**Calculated volume per atom and density of crystals that contain tin**

Using UPET 0.3.1 with PET-OMat-S+D3(BJ), we computed the volume per atom and density of 12 crystals that contain tin, and the table reports the results. The mean atomic mass needs no calculation, since it follows from the chemical formula alone.

| crystal | structure | mean atomic mass (u) | volume per atom (Å³) | density (g/cm³) |
|---|---|---|---|---|
| Ge2Sn2SeS7 | P3m1 | 57 | 21.641 | 4.387 |
| Na2SnH6O6 | R-3 | 18 | 9.496 | 3.110 |
| SnS2 | P6_3mc | 61 | 22.668 | 4.464 |
| SnO2 | Fd-3m | 50 | 29.260 | 2.851 |
| SnSeS | Pm | 77 | 24.309 | 5.231 |
| SnO | Cmce | 67 | 16.945 | 6.600 |
| Rb2SrSnIBr5 | Pmmm | 90 | 42.083 | 3.566 |
| TiSnS4 | P3m1 | 49 | 20.736 | 3.935 |
| Ge2SnN4 | P2_1/m | 46 | 13.870 | 5.473 |
| ZrSnSe2S2 | P2/m | 72 | 23.778 | 5.028 |
| SiGe4Sn | P3m1 | 73 | 24.398 | 4.961 |
| Cs2SnBr6 | Fm-3m | 96 | 36.184 | 4.405 |

Of all entries, Rb2SrSnIBr5 shows the largest volume per atom and Na2SnH6O6 the smallest, at 42.083 Å³ and 9.496 Å³ respectively. Crystals with a larger volume per atom tend to have a higher mean atomic mass as well, although the trend is not strict. SnO2 runs against this trend. Its volume per atom is larger than that of SnO (29.260 Å³ against 16.945 Å³), yet its mean atomic mass is lower (50 u against 67 u).